The table below lists the mean nearest-neighbour distance and elastic constant C12 of 9 crystals of two elements, as calculated with vdW-DF2 in SIESTA 5.4.2.

```
crystal	structure	mean nearest-neighbour distance (Å)	C12 (GPa)
AlN	rock salt	2.076	151.39
ScN	rock salt	2.298	98.71
Li3Au	Fm-3m	2.742	34.36
CaTe	zinc blende	3.082	28.51
Li3Zn	Fm-3m	2.744	22.80
NaCl	rock salt	2.849	13.51
CsCl	rock salt	3.469	7.61
KCl	rock salt	3.162	7.53
RbCl	rock salt	3.309	7.51
```

The largest mean nearest-neighbour distance is found for CsCl and the smallest for AlN. A tendency can be seen in the table: a larger mean nearest-neighbour distance mostly comes with a lower elastic constant C12. Compare CaTe with Li3Zn. The mean nearest-neighbour distance is larger for CaTe (3.082 Å, against 2.744 Å), while the elastic constant C12 of CaTe is higher (28.51 GPa, against 22.80 GPa). Consider the series NaCl 2.849 Å, KCl 3.162 Å, RbCl 3.309 Å, CsCl 3.469 Å. Only one element differs from step to step, each time the next one down its group, and the mean nearest-neighbour distance becomes larger at each step.